Films that contain boron: computed density of states near the Fermi level and work function

Listed here are the density of states near the Fermi level and work function of 14 films that contain boron. All values were obtained from PBE calculations run in CP2K 2026.2. Geometries were taken from a previous relaxation with PBEsol.

\begin{tabular}{lrrrr}
\hline
crystal & crystal structure & film & DOS within 0.2 eV of the Fermi level (states/eV per atom) & work function (eV) \\
\hline
AlB2(10-11) & – & 12 Å, Al at the surface & 0.108 & 4.49 \\
RhB(10-10) & NiAs type & 11.6 Å & 0.195 & 4.40 \\
MnAl2B6(10-11) & – & 12 Å, Mn at the surface & 0.239 & 4.56 \\
NbMoB4(11-20) & P6/mmm & 6.2 Å & 0.249 & 5.12 \\
FeB4(010) & Pnnm & 10.5 Å & 0.259 & 5.88 \\
RuB2(100) & Pmmn & 14.2 Å & 0.264 & 5.08 \\
NiB(001) & Cmcm & 8.9 Å & 0.289 & 5.12 \\
MgAl2B6(10-11) & – & 12 Å, Mg at the surface & 0.304 & 4.01 \\
Ru2B3(10-10) & P6\_3/mmc & 10.0 Å & 0.334 & 5.10 \\
Nb2WB6(11-20) & – & 9 Å, W at the surface & 0.391 & 5.38 \\
WMoB4(11-20) & R3m & 9.0 Å & 0.409 & 5.00 \\
V2Mn5Fe3B10(100) & – & 7 Å, V at the surface & 0.597 & 4.33 \\
ScVB2(010) & P2\_1/m & 6.1 Å & 0.708 & 3.64 \\
CoB(001) & Pnma & 5.8 Å & 0.851 & 5.03 \\
\hline
\end{tabular}

When density of states near the Fermi level is compared with work function, no clear pattern is found for these crystals. The 3 crystals that contain aluminium have a mean density of states near the Fermi level of 0.217 states/eV per atom. For the remaining crystals it is 0.413 states/eV per atom. In terms of density of states near the Fermi level, CoB(001) comes out on top with 0.851 states/eV per atom, and AlB2(10-11) at the bottom with 0.108 states/eV per atom.